# Computed band gaps, crystals of space group Pm that contain nitrogen

Given: the band gaps of 16 crystals of space group Pm that contain nitrogen, as calculated with LDA in GPAW 26.7.0. Structures: relaxed with r2SCAN before the calculations reported here. The mean atomic mass is not a calculated result. It follows from the formula.

```
crystal,band gap (eV),mean atomic mass (u)
SiGe2Sn3N8,1.01,45.8
ZnIn2SnN4,0.00,58.7
AlIn3AsN3,0.00,61.0
ScAlGa2N4,2.84,33.4
Si5SnN8,3.03,26.5
Si3Ge3N8,3.37,29.6
ZnGa2SnN4,0.30,47.4
In3P2N,0.00,70.1
AlIn2P2N,0.00,55.4
Hf3Ge3N8,1.35,61.8
GaAl3N4,3.64,25.8
GaInAsN,0.00,68.4
Ga2B2SbAsN2,0.00,48.2
TaNb3P2N2,0.00,68.7
Si2GeSn3N8,1.24,42.6
YAl2GaN4,2.11,33.6
```

As a tendency, the band gap is smaller where the mean atomic mass is higher. Hf3Ge3N8 and Ga2B2SbAsN2 go against it. Although the mean atomic mass of Hf3Ge3N8 (61.8 u) is higher than that of Ga2B2SbAsN2 (48.2 u), its band gap (1.35 eV) is larger than the 0.00 eV of Ga2B2SbAsN2. Those that contain indium, 5 in all, average 0.00 eV in band gap. The remaining crystals average 1.72 eV.